### Minimum direct gap, effective electron mass and effective hole mass of crystals that contain gallium

This memo covers 13 crystals that contain gallium. Their minimum direct gap, effective electron mass and effective hole mass come from LDA calculations run in CP2K 2026.2 and are given in the table that follows. Keep in mind that the geometries come from an earlier relaxation with PBEsol. The mean atomic mass is listed for reference only. It is taken from the formula and was not calculated.

```
crystal       structure  minimum direct gap (eV)  electron mass (mₑ)  mean atomic mass (u)  hole mass (mₑ)
Ga2O3              R-3c                    2.839               0.225                    37           1.358
ScAlGa2O6            P1                    3.131               0.348                    31           3.783
Al2GaInP4            Cm                    1.558               0.326                    45           0.265
Al2GaInN4         P-42m                    1.978               0.215                    37           0.489
AlGa2BN4           P3m1                    2.954               0.326                    29           0.614
AlGa3In4N8          P-4                    0.621               0.086                    50           0.216
GaInSe2          Pmn2_1                    1.015               0.214                    86           0.307
ScGaO3              R3c                    3.860               0.494                    33           1.943
AlGa4BN6           P3m1                    2.512               0.275                    33           0.562
Al2Ga3Sb4As          Cm                    0.372               0.032                    83           0.074
ScGaN2             P3m1                    2.413               0.268                    36           0.701
VGaO4              Cmmm                    0.336               0.704                    31           1.754
Al2Ga4SbAs4P         C2                    0.493               0.049                    65           0.109
```

The table shows a positive tendency between effective hole mass and minimum direct gap. A larger effective hole mass mostly comes with a larger minimum direct gap. A counterexample: VGaO4 (effective hole mass 1.754 mₑ, minimum direct gap 0.336 eV) and Al2GaInP4 (effective hole mass 0.265 mₑ, minimum direct gap 1.558 eV). The effective hole mass of VGaO4 is larger, yet its minimum direct gap is smaller.